**Density and minimum optical phonon frequency across a set of crystals that contain niobium**

VASP 6.6.1 was used with PBE to calculate density and minimum optical phonon frequency. The calculations cover 8 crystals that contain niobium. The table below gives the results.

\begin{tabular}{lrrr}
\hline
crystal & structure & density (g/cm³) & min. optical phonon at Γ (cm⁻¹) \\
\hline
Li2NbVO6 & Amm2 & 3.13 & 27 \\
Cs3NbO8 & I-42m & 4.27 & 33 \\
SrNbAsO6 & P312 & 4.64 & 43 \\
ZrTiNb2O8 & P-42m & 5.83 & 47 \\
TiNbCN & P4/mmm & 6.61 & 227 \\
Rb2TaNbO6 & P4/mmm & 6.66 & -277 \\
NbMo & Cmmm & 9.34 & 190 \\
NbAg7 & Im-3m & 9.77 & -55 \\
\hline
\end{tabular}

- Of all crystals in the table, NbAg7 has the highest density, with 9.77 g/cm³. Li2NbVO6 has the lowest, with 3.13 g/cm³.
- No clear tendency links the density to the minimum optical phonon frequency in these data.
- Of the crystals in the table, 5 contain oxygen. Their mean density is 4.91 g/cm³. For the rest the mean is 8.57 g/cm³.

Calculations with PBE usually overestimate volumes slightly. The corresponding densities are slightly lower than measured. Negative entries in the phonon table denote imaginary frequencies. An imaginary frequency means the structure is not stable in this form.